## Crystals of the Cu3Au type that contain iridium: transverse speed of sound, lattice parameter a, formation energy and Young's modulus

Shown below are 11 crystals of the Cu3Au type that contain iridium with their transverse speed of sound, lattice parameter a, formation energy and Young's modulus. All values were calculated with PBEsol using Quantum ESPRESSO.

| crystal | transverse speed of sound (km/s) | a (Å) | formation energy (eV/atom) | Young's modulus (GPa) |
|---|---|---|---|---|
| VIr3 | 3.545 | 3.794 | −0.49 | 587 |
| RhIr3 | 3.333 | 3.817 | −0.01 | 561 |
| TaIr3 | 3.242 | 3.882 | −0.69 | 560 |
| PtIr3 | 2.917 | 3.850 | 0.09 | 487 |
| Rh3Ir | 3.553 | 3.794 | −0.01 | 481 |
| NiIr3 | 2.961 | 3.764 | 0.10 | 444 |
| HfIr3 | 2.857 | 3.921 | −0.79 | 430 |
| ZrIr3 | 3.021 | 3.932 | −0.74 | 421 |
| CuIr3 | 2.591 | 3.786 | 0.23 | 347 |
| Pt3Ir | 2.244 | 3.892 | 0.08 | 296 |
| Cu3Ir | 2.235 | 3.639 | 0.12 | 180 |

Among these crystals, the transverse speed of sound is highest for Rh3Ir and lowest for Cu3Ir, at 3.553 km/s and 2.235 km/s respectively. There is a tendency for a higher Young's modulus to go with a higher transverse speed of sound. One counterexample is RhIr3, whose Young's modulus of 561 GPa is higher than that of Rh3Ir (481 GPa), although its transverse speed of sound, 3.333 km/s, is lower than the 3.553 km/s of Rh3Ir.